Calculated mean nearest-neighbour distance, density and band gap for crystals that contain titanium

The mean nearest-neighbour distance, density and band gap of 9 crystals that contain titanium follow. They were calculated with SIESTA, using LDA+U. The mean atomic mass is not a calculated result. It follows from the formula.

| crystal | mean nearest-neighbour distance (Å) | density (g/cm³) | band gap (eV) | mean atomic mass (u) |
|---|---|---|---|---|
| TiSiO4 (I-4) | 1.651 | 1.9 | 4.240 | 23.3 |
| TiGeO4 (P-6m2) | 1.751 | 2.2 | 4.032 | 30.7 |
| TiO2 (P4_2/mnm) | 1.950 | 4.3 | 2.109 | 26.6 |
| TiGeO4 (Cmmm) | 1.914 | 5.2 | 1.290 | 30.7 |
| SrCaTiSnO6 (Pmmm) | 2.108 | 5.3 | 2.947 | 39.0 |
| BaSrTiO4 (I4mm) | 2.135 | 5.7 | 2.191 | 48.1 |
| SrCaTiPbO6 (I-4) | 2.073 | 6.3 | 1.591 | 47.9 |
| Sr2TiPbO6 (I4/m) | 2.088 | 6.7 | 1.664 | 52.6 |
| Zr2TiPb3O9 (Pm) | 2.069 | 8.2 | 2.368 | 66.4 |

As a rule, the mean nearest-neighbour distance is larger where the mean atomic mass is higher. The rule is not strict. Not every pair fits. For Zr2TiPb3O9 the mean atomic mass is 66.4 u and the mean nearest-neighbour distance is 2.069 Å. For SrCaTiSnO6 they are 39.0 u and 2.108 Å. The mean nearest-neighbour distance of Zr2TiPb3O9 is smaller, although its mean atomic mass is higher. The largest mean nearest-neighbour distance belongs to BaSrTiO4, at 2.135 Å. The smallest mean nearest-neighbour distance belongs to TiSiO4, at 1.651 Å.